The table lists the electron affinity, minimum direct gap and surface energy of 9 films that contain lanthanum. All values were calculated with PBEsol in Quantum ESPRESSO.

| crystal | crystal structure | film | electron affinity (eV) | minimum direct gap (eV) | surface energy (J/m²) |
|---|---|---|---|---|---|
| LaClO(100) | P4/nmm | 10.2 Å | 1.52 | 4.216 | 0.750 |
| KLaC2O6(100) | Pmn2_1 | 7.7 Å | 2.33 | 3.427 | 0.746 |
| LaTaN2O(110) | Fmmm | 8.4 Å | 3.61 | 1.129 | 1.342 |
| LaOF(11-20) | R-3m | 8.0 Å | 1.12 | 3.729 | 0.861 |
| LaYSc2O6(010) | Cm | 3.5 Å | 2.32 | 2.938 | 1.079 |
| La2SO6(001) | C2/c | 4.0 Å | 1.15 | 4.190 | 0.754 |
| LaCO(010) | C2/m | 4.0 Å | 1.45 | 3.584 | 0.787 |
| LaTaO4(110) | C2/m | 7.7 Å | 1.94 | 4.295 | 0.459 |
| CaLaAlO4(100) | I4mm | 9.3 Å | 1.64 | 2.735 | 1.357 |

Crystals with a larger minimum direct gap mostly have a lower surface energy. Compare LaOF(11-20) and KLaC2O6(100). LaOF(11-20) has a larger minimum direct gap, 3.729 eV against 3.427 eV. Yet its surface energy is higher, 0.861 J/m² against 0.746 J/m².